# Table of maximum gap near the Fermi level and substitution energy for point defects in crystals that contain oxygen

This table collects the calculated maximum gap near the Fermi level and substitution energy of 9 point defects in crystals that contain oxygen. All values come from PBE calculations carried out in CP2K.

```
crystal,crystal structure,defect,max. gap near the Fermi level (eV),substitution energy (eV)
BaTiO3,R3m,"In-doped, cell of 35 atoms",2.65,6.541
ZrO2,P2_1/c,"Y-doped, cell of 24 atoms",3.80,2.147
BaSnO3,cubic perovskite,"In-doped, cell of 40 atoms",0.54,1.168
HfSi2SnO8,I-4m2,"Sc-doped, cell of 48 atoms",2.70,-4.432
Li8S3O,Pm-3m,"P-doped, cell of 48 atoms",2.58,3.947
WO3,Im-3,"Mo-doped, cell of 32 atoms",0.43,1.676
SnO2,I4_1/amd,"Pd-doped, cell of 30 atoms",0.97,3.978
SrCaTi2O6,I-42m,"Ba-doped, cell of 40 atoms",2.09,0.637
ScZnInO4,Imma,"Ga-doped, cell of 28 atoms",2.03,4.285
```

There is no evident connection here between maximum gap near the Fermi level and substitution energy. All defects are taken to be neutral, with energies referred to exchange of atoms with the pure elements.